### Calculated formation energy and band gap of crystals of space group Imm2

This table gives calculated values of formation energy and band gap for 12 crystals of space group Imm2. The calculations were done with PBE+D3(BJ) in GPAW. Only the mean atomic mass column was not calculated in this way: it is taken from the formula.

```
crystal,formation energy (eV/atom),band gap (eV),mean atomic mass (u)
ScAlB10N12,-0.993,2.963,14.51
Sb2CO5,-1.169,1.100,41.94
WMo3S8,-1.006,0.775,60.68
Zn2CdSnO4,-1.009,0.461,53.23
GeSb2O5,-0.909,0.289,49.52
Cd3Sn5O8,-1.102,0.256,66.17
In2Se3,-0.491,0.197,93.31
B3SbN4,-0.011,0.000,26.28
B4SbN3,0.146,0.000,25.88
InB3N4,-0.075,0.000,25.41
VSBrCl,-0.891,0.000,49.59
B4AsPN2,0.467,0.000,22.14
```

Compare ScAlB10N12 with WMo3S8. Their formation energy is almost identical, at −0.993 eV/atom and −1.006 eV/atom, yet the band gap is 2.963 eV for ScAlB10N12 and 0.775 eV for WMo3S8. Broadly speaking, where the formation energy is higher, the band gap is smaller. Not every pair follows this. The band gap of ScAlB10N12 (2.963 eV) is larger than that of Cd3Sn5O8 (0.256 eV), even though ScAlB10N12 has a higher formation energy, −0.993 eV/atom against −1.102 eV/atom. It is worth remembering that not all of these crystals need to be makeable, and calculations of this kind cannot tell us which are. Some exist only on paper.